### Mean nearest-neighbour distance, density and formation energy of crystals of four elements

Calculations with PBEsol, run in VASP, provide the mean nearest-neighbour distance, density and formation energy of the 14 crystals of four elements listed below.

```json
[
  {"crystal": "Mg2TiGeO6", "structure": "R3", "mean nearest-neighbour distance (Å)": 1.903, "density (g/cm³)": 4.4, "formation energy (eV/atom)": -2.6485},
  {"crystal": "ScPb2AsO6", "structure": "Fm-3m", "mean nearest-neighbour distance (Å)": 2.056, "density (g/cm³)": 8.7, "formation energy (eV/atom)": -1.9159},
  {"crystal": "Ru3Mo3SiGe2", "structure": "P-6", "mean nearest-neighbour distance (Å)": 2.459, "density (g/cm³)": 9.8, "formation energy (eV/atom)": -0.1603},
  {"crystal": "Mg3CoSi2O8", "structure": "Pmc2_1", "mean nearest-neighbour distance (Å)": 1.762, "density (g/cm³)": 3.6, "formation energy (eV/atom)": -2.5630},
  {"crystal": "ScAlIn2N4", "structure": "C2/m", "mean nearest-neighbour distance (Å)": 2.172, "density (g/cm³)": 6.6, "formation energy (eV/atom)": -0.6884},
  {"crystal": "SrEu2IrO6", "structure": "Fm-3m", "mean nearest-neighbour distance (Å)": 2.159, "density (g/cm³)": 7.7, "formation energy (eV/atom)": -2.0321},
  {"crystal": "GaIn2BTe6", "structure": "P-6m2", "mean nearest-neighbour distance (Å)": 2.661, "density (g/cm³)": 6.1, "formation energy (eV/atom)": 0.1901},
  {"crystal": "Co2NiRuSi8", "structure": "C2/m", "mean nearest-neighbour distance (Å)": 2.305, "density (g/cm³)": 5.3, "formation energy (eV/atom)": -0.5036},
  {"crystal": "Ca3MgOF6", "structure": "Pmn2_1", "mean nearest-neighbour distance (Å)": 2.131, "density (g/cm³)": 3.1, "formation energy (eV/atom)": -3.6496},
  {"crystal": "Zr6GeSnC6", "structure": "R3m", "mean nearest-neighbour distance (Å)": 2.191, "density (g/cm³)": 5.6, "formation energy (eV/atom)": -0.0341},
  {"crystal": "GaTlTeSe", "structure": "P4_2/mcm", "mean nearest-neighbour distance (Å)": 2.731, "density (g/cm³)": 7.3, "formation energy (eV/atom)": -0.4159},
  {"crystal": "Y2Fe2S3O3", "structure": "P-4m2", "mean nearest-neighbour distance (Å)": 2.134, "density (g/cm³)": 4.8, "formation energy (eV/atom)": -1.5899},
  {"crystal": "NiPdIr2Ge4", "structure": "Pm", "mean nearest-neighbour distance (Å)": 2.428, "density (g/cm³)": 11.6, "formation energy (eV/atom)": -0.3998},
  {"crystal": "Al5GaSb2As4", "structure": "P3m1", "mean nearest-neighbour distance (Å)": 2.491, "density (g/cm³)": 4.1, "formation energy (eV/atom)": -0.2693}
]
```

The extremes of the formation energy in this set are GaIn2BTe6, at 0.1901 eV/atom, and Ca3MgOF6, at -3.6496 eV/atom, the former being the highest and the latter the lowest. As a rule, those crystals whose mean nearest-neighbour distance is larger also have a formation energy that is higher. Not every pair follows the trend. GaTlTeSe, whose mean nearest-neighbour distance is larger than that of Zr6GeSnC6 (2.731 Å versus 2.191 Å), has a formation energy of -0.4159 eV/atom, which is lower than the -0.0341 eV/atom found for Zr6GeSnC6. Ca3MgOF6 and Mg3CoSi2O8 also run against the tendency: the mean nearest-neighbour distance is larger for Ca3MgOF6, at 2.131 Å compared with 1.762 Å, while the formation energy of Ca3MgOF6, -3.6496 eV/atom, is lower than that of Mg3CoSi2O8, -2.5630 eV/atom. Although the mean nearest-neighbour distance of SrEu2IrO6 (2.159 Å) is close to that of Zr6GeSnC6 (2.191 Å), the two differ markedly in formation energy, with -2.0321 eV/atom and -0.0341 eV/atom.